For 7 crystals that contain calcium, the band gaps were calculated with PBE using CP2K 2026.2 and are given below. The crystal structures had previously been relaxed with r2SCAN. The mean atomic mass follows from the composition and is therefore not a calculated result.

| crystal | structure | band gap (eV) | mean atomic mass (u) |
|---|---|---|---|
| CaV2O6 | Fm-3m | 0.00 | 26 |
| CaTi2O5 | Cmcm | 2.86 | 27 |
| Ca5ZnO6 | P-6m2 | 2.39 | 30 |
| BaCaTi2O6 | Amm2 | 2.04 | 37 |
| Ca2ZrHfO6 | Fm-3m | 3.50 | 45 |
| Ba2CaMoO6 | Fm-3m | 2.17 | 51 |
| CaPd2Si2 | I4/mmm | 0.00 | 62 |

In the present data, the mean atomic mass and the band gap are not related in any evident way.